**Crystals that contain platinum: calculated Poisson's ratio, Young's modulus, bulk modulus and maximum zone-centre phonon frequency without LO shift**

Here are the Poisson's ratio, Young's modulus, bulk modulus and maximum zone-centre phonon frequency without LO shift I calculated for 7 crystals that contain platinum, using optB88-vdW as implemented in CP2K 2026.2.

```
crystal,Poisson's ratio,Young's modulus (GPa),bulk modulus (GPa),"max. phonon at Γ, no LO shift (cm⁻¹)"
PtS2 (CdI2 type),0.21,93,53.7,329.9
Pt4Se5S3 (P3m1),0.23,75,47.0,319.1
Pt2NCl (P-4m2),0.38,94,126.5,686.0
HfPtSe2S2 (Pm),0.27,56,39.9,321.1
Pt2BrN (P-4m2),0.39,76,114.4,644.4
PtSnS4 (P-3m1),0.25,68,44.4,338.0
HfPtS4 (P2/m),0.26,58,39.9,340.9
```

- The Poisson's ratio and the maximum zone-centre phonon frequency without LO shift broadly go together here, so that a higher Poisson's ratio usually comes with a higher maximum zone-centre phonon frequency without LO shift.
- Not every pair fits, though. HfPtSe2S2 has a Poisson's ratio of 0.27 and PtSnS4 one of 0.25, so HfPtSe2S2 is the one with the higher Poisson's ratio, and still its maximum zone-centre phonon frequency without LO shift of 321.1 cm⁻¹ is lower than the 338.0 cm⁻¹ of PtSnS4.
- No crystal in the table has a maximum zone-centre phonon frequency without LO shift above that of Pt2NCl, which is 686.0 cm⁻¹, or below that of Pt4Se5S3, which is 319.1 cm⁻¹.